## Calculated lattice parameter a, density of states near the Fermi level and density for crystals of space group I4/mmm that contain arsenic

The table lists lattice parameter a, density of states near the Fermi level and density for 7 crystals of space group I4/mmm that contain arsenic. All values were calculated with rev-vdW-DF2 in CP2K 2026.2.

| crystal | a (Å) | DOS within 0.2 eV of the Fermi level (states/eV per atom) | density (g/cm³) |
|---|---|---|---|
| MoAs2 | 3.40 | 0.7 | 8.20 |
| SrFe2As2 | 3.97 | 0.7 | 6.38 |
| BaRh2As2 | 4.09 | 0.6 | 7.52 |
| NbAs2 | 3.45 | 0.5 | 7.82 |
| TaAs2 | 3.44 | 0.5 | 10.76 |
| SrPd2As2 | 4.44 | 0.4 | 7.31 |
| BaRu2As2 | 4.21 | 0.4 | 7.47 |

The largest lattice parameter a belongs to SrPd2As2. The smallest belongs to MoAs2. The lattice parameter a and the density tend to move in opposite directions. The tendency does not hold for BaRu2As2 and SrFe2As2. BaRu2As2 has a larger lattice parameter a (4.21 Å vs. 3.97 Å). Its density is nonetheless higher (7.47 g/cm³ vs. 6.38 g/cm³). With a lattice parameter a of 3.40 Å, MoAs2 nearly matches TaAs2 at 3.44 Å. The density is 8.20 g/cm³ for MoAs2 but 10.76 g/cm³ for TaAs2.